### Crystals of the Cu3Au type compared by minimum optical phonon frequency, Drude plasma energy, volume per atom and product of resistivity and mean free path

The following table gathers the minimum optical phonon frequency, Drude plasma energy, volume per atom and product of resistivity and mean free path of 14 crystals of the Cu3Au type. All values come from calculations with r2SCAN, carried out in the unnamed plane-wave code.

| crystal | min. optical phonon at Γ (cm⁻¹) | Drude plasma energy (eV) | volume per atom (Å³) | resistivity × mean free path (×10⁻¹⁶ Ω m²) |
|---|---|---|---|---|
| Pt3Sn | 86.97 | 2.36 | 16.304 | 31.584 |
| Ag3Au | 96.05 | 8.47 | 17.303 | 9.787 |
| TaPt3 | 98.09 | 4.35 | 15.653 | 8.345 |
| TiIr3 | 129.72 | 6.01 | 14.276 | 7.931 |
| HfIr3 | 132.02 | 6.00 | 15.313 | 8.559 |
| AgW3 | 137.17 | 6.41 | 15.885 | 8.712 |
| Nb3Ag | 138.37 | 6.19 | 17.751 | 6.095 |
| TiPd3 | 138.75 | 2.69 | 14.746 | 30.784 |
| TiCu3 | 140.67 | 5.22 | 13.089 | 6.959 |
| TiZn3 | 146.75 | 5.06 | 14.582 | 9.098 |
| Ni3Ge | 170.34 | 1.91 | 11.022 | 23.795 |
| TiNi3 | 204.54 | 2.55 | 11.392 | 38.208 |
| Ni3Si | 211.86 | 1.98 | 10.395 | 22.620 |
| Al3Mo | 214.99 | 6.05 | 15.094 | 8.859 |

The volume per atom ranges from 10.395 Å³ for Ni3Si up to 17.751 Å³ for Nb3Ag. We can see a general tendency here: where the volume per atom is larger, the minimum optical phonon frequency is mostly lower.

The tendency does not hold for Nb3Ag and TaPt3. With a larger volume per atom (17.751 Å³ against 15.653 Å³), Nb3Ag still has a higher minimum optical phonon frequency (138.37 cm⁻¹ against 98.09 cm⁻¹). Although the volume per atom of HfIr3, 15.313 Å³, is close to that of Al3Mo, 15.094 Å³, the minimum optical phonon frequency of the two is clearly different: 132.02 cm⁻¹ against 214.99 cm⁻¹. For the 3 crystals that contain nickel, the mean volume per atom is 10.936 Å³, and for all the others it is 15.454 Å³.